Calculated values of degree of spin polarisation near the Fermi level and net spin moment per atom for 8 crystals of four elements follow. Method: MS2. Program: VASP. Before these calculations, each structure was relaxed with r2SCAN.

| crystal | degree of spin polarisation (%) | net moment per atom (μB) |
|---|---|---|
| Ti2FeCoSb2 (R3m) | 96 | 0.17 |
| Sr2HfRuO6 (C2/m) | 100 | 0.20 |
| Nb2VCN2 (I4mm) | 29 | 0.30 |
| Ba2MnMoO6 (Fm-3m) | 100 | 0.10 |
| Ba2CoMoO6 (Fm-3m) | 100 | 0.30 |
| CaFeSbF (P4/nmm) | 6 | 0.64 |
| Sr2TiRuO6 (P4/mmm) | 63 | 0.20 |
| V3Pd3Pt2Ge2 (P3m1) | 10 | 0.67 |

- Crystals with a larger net spin moment per atom mostly have a lower degree of spin polarisation near the Fermi level.
- Ba2CoMoO6 and Ti2FeCoSb2 run against the tendency. Ba2CoMoO6 has the larger net spin moment per atom, 0.30 μB against 0.17 μB, yet the higher degree of spin polarisation near the Fermi level, 100 % against 96 %.
- The degree of spin polarisation near the Fermi level averages 91 % among the 4 crystals that contain oxygen and 35 % among the others.